## Results for crystals that contain niobium: mean nearest-neighbour distance and formation energy

Using VASP at the LAK level, I obtained the mean nearest-neighbour distance and formation energy of 19 crystals that contain niobium, as listed below.

| crystal | structure | mean nearest-neighbour distance (Å) | formation energy (eV/atom) |
|---|---|---|---|
| K2TaNbO6 | P4/mmm | 2.174 | -2.9585 |
| NbMo | R-3m | 2.784 | 0.2628 |
| TaNbW2 | F-43m | 2.826 | -0.0190 |
| TiNb2AlC2 | P6_3/mmc | 2.310 | -0.7130 |
| TiNbSi4 | Amm2 | 2.511 | -0.3777 |
| TaNbSi2 | Pmmm | 2.606 | -0.2185 |
| TiNbSi2 | R-3m | 2.562 | -0.2958 |
| TiTaNbN3 | Imm2 | 2.149 | -1.2809 |
| NbAl10W | P312 | 2.757 | -0.2179 |
| TaNbIn2O8 | P2 | 1.978 | -2.6808 |
| NbAlFe2 | Heusler | 2.575 | -0.0359 |
| Na2TaNbO6 | Fm-3m | 2.147 | -2.8951 |
| TaNbRe2 | C2/m | 2.768 | -0.2727 |
| NbWMo2 | F-43m | 2.799 | -0.0397 |
| TaNb2VN4 | Pmm2 | 2.190 | -1.2467 |
| NbAl5 | P6_322 | 2.802 | -0.2424 |
| NbVMo2 | F-43m | 2.770 | -0.0532 |
| NbGaO4 | I-4m2 | 1.995 | -2.5177 |
| ZrNbB4 | P6/mmm | 2.052 | -0.8610 |

Crystals with a higher formation energy mostly have a larger mean nearest-neighbour distance as well. The tendency does not hold for NbAlFe2 and NbAl5: although the formation energy of NbAlFe2 (-0.0359 eV/atom) is higher than that of NbAl5 (-0.2424 eV/atom), the mean nearest-neighbour distance of NbAlFe2 (2.575 Å) is smaller than that of NbAl5 (2.802 Å). Likewise, NbGaO4 has a higher formation energy than K2TaNbO6 (-2.5177 eV/atom against -2.9585 eV/atom), but I find its mean nearest-neighbour distance to be smaller: 1.995 Å against 2.174 Å. I find the largest mean nearest-neighbour distance for TaNbW2 (2.826 Å) and the smallest for TaNbIn2O8 (1.978 Å).